This brief covers 8 crystals of space group I4/m that contain oxygen. Their density, mean nearest-neighbour distance and effective hole mass, as listed in the table, were calculated with PBE in VASP.

| crystal | density (g/cm³) | mean nearest-neighbour distance (Å) | hole mass (mₑ) |
|---|---|---|---|
| Ca2TaBiO6 | 6.502 | 2.128 | 0.488 |
| Ca2NbBiO6 | 5.514 | 2.125 | 0.461 |
| Ca2TaSbO6 | 5.696 | 2.119 | 0.382 |
| La2TiPbO6 | 6.996 | 2.103 | 0.565 |
| Ca2VBiO6 | 5.408 | 2.050 | 0.317 |
| Ca2NiWO6 | 5.893 | 2.040 | 0.736 |
| Sr2PtSO6 | 6.755 | 1.936 | 1.770 |
| PbTiO3 | 6.592 | 1.931 | 1.220 |

The largest effective hole mass in the table belongs to Sr2PtSO6 (1.770 mₑ). The smallest belongs to Ca2VBiO6 (0.317 mₑ). Crystals with a higher density tend to have a larger effective hole mass as well.

La2TiPbO6 and PbTiO3 run against this tendency. The density of La2TiPbO6 is higher (6.996 g/cm³ against 6.592 g/cm³), yet its effective hole mass is smaller (0.565 mₑ against 1.220 mₑ). The 5 crystals that contain calcium have a mean effective hole mass of 0.477 mₑ, compared with 1.185 mₑ for the rest. The effective hole mass increases monotonically along the series Ca2VBiO6 0.317 mₑ, Ca2NbBiO6 0.461 mₑ, Ca2TaBiO6 0.488 mₑ, in which only one element changes down its group. It is known that PBE typically yields slightly larger volumes than measurement, which leads to densities that are slightly underestimated.